The table lists the shear modulus and Poisson's ratio of 12 crystals of space group Cmcm, which I calculated with rigid-ion Morse in LAMMPS. I list the mean atomic mass for reference. It comes from the formula, not from the calculations.

```
crystal,mean atomic mass (u),shear modulus (GPa),Poisson's ratio
Li4SiO4,13.3,44.2,0.336
ZrAl2O5,28.1,76.1,0.331
Li4SnO4,23.4,36.7,0.331
Sc2SnO5,36.1,70.7,0.316
MgZr2O5,35.8,68.7,0.314
Al2SnO5,31.6,84.7,0.306
ZnGe2O5,36.3,89.6,0.298
MgGe2O5,31.2,87.6,0.292
Ba2SrO3,68.4,29.3,0.289
BaSrZrO4,54.3,57.4,0.286
BaSr2O3,60.1,32.9,0.284
BaCaZr2O6,45.6,92.0,0.266
```

At the top of the range in shear modulus is BaCaZr2O6 with 92.0 GPa, at the bottom Ba2SrO3 with 29.3 GPa. Across these crystals, the mean atomic mass shows no clear dependence on the shear modulus. The 3 crystals that contain strontium have a mean shear modulus of 39.9 GPa, the others one of 72.3 GPa.